Band gaps across crystals that contain rubidium

The numbers in this table are calculated, not measured: band gaps for 8 crystals that contain rubidium, from HSE06@PBE runs in GPAW. Structures come from an earlier relaxation with PBE+D3(BJ). The mean atomic mass doesn't depend on the calculations at all. It follows from the formula.

| crystal | band gap (eV) | mean atomic mass (u) |
|---|---|---|
| Rb3HI2 (P4/mmm) | 4.18 | 85.20 |
| Rb5PH2 (P4/mmm) | 1.00 | 57.54 |
| Rb2Na2Br2O (I4/mmm) | 2.44 | 56.10 |
| Rb2CaH2Cl2 (P4/mmm) | 4.96 | 40.56 |
| RbKBr2O8 (R3m) | 4.95 | 34.36 |
| RbNaBr2O8 (R3m) | 4.37 | 33.02 |
| RbLiBr2O8 (R3m) | 4.64 | 31.68 |
| RbBH8O7 (P-1) | 6.18 | 12.73 |

In most cases the crystal with the larger band gap has the lower mean atomic mass. Not every pair follows it. For Rb2CaH2Cl2 the band gap is 4.96 eV and for RbNaBr2O8 it is 4.37 eV, but the mean atomic mass of Rb2CaH2Cl2 (40.56 u) is higher than that of RbNaBr2O8 (33.02 u). Swapping one element for the next one down its group doesn't change the band gap consistently: RbLiBr2O8 4.64 eV, RbNaBr2O8 4.37 eV, RbKBr2O8 4.95 eV.